For 8 films that contain lanthanum we calculated the work function and density of states near the Fermi level with r2SCAN, using VASP 6.6.1. The results are collected in the table below. All calculations were carried out on structures relaxed beforehand with PBE.

| crystal | crystal structure | film | work function (eV) | DOS within 0.2 eV of the Fermi level (states/eV per atom) |
|---|---|---|---|---|
| LaC2(110) | I4/mmm | 11.2 Å | 2.266 | 0.36 |
| La2InNi2(101) | P4/mbm | 3.5 Å | 2.501 | 0.83 |
| LaZn(110) | CsCl type | 10.6 Å | 2.908 | 0.97 |
| LaRh2As2(100) | P4/nmm | 6.5 Å | 3.943 | 0.60 |
| LaIrSi3(100) | I4mm | 8.6 Å | 4.078 | 0.45 |
| LaIr2Si2(100) | I4/mmm | 4.1 Å | 4.091 | 0.66 |
| LaRhGe3(100) | I4mm | 4.5 Å | 4.306 | 0.71 |
| LaB12(001) | Fm-3m | 7.6 Å | 4.674 | 0.39 |

The data show no consistent trend linking the work function to the density of states near the Fermi level.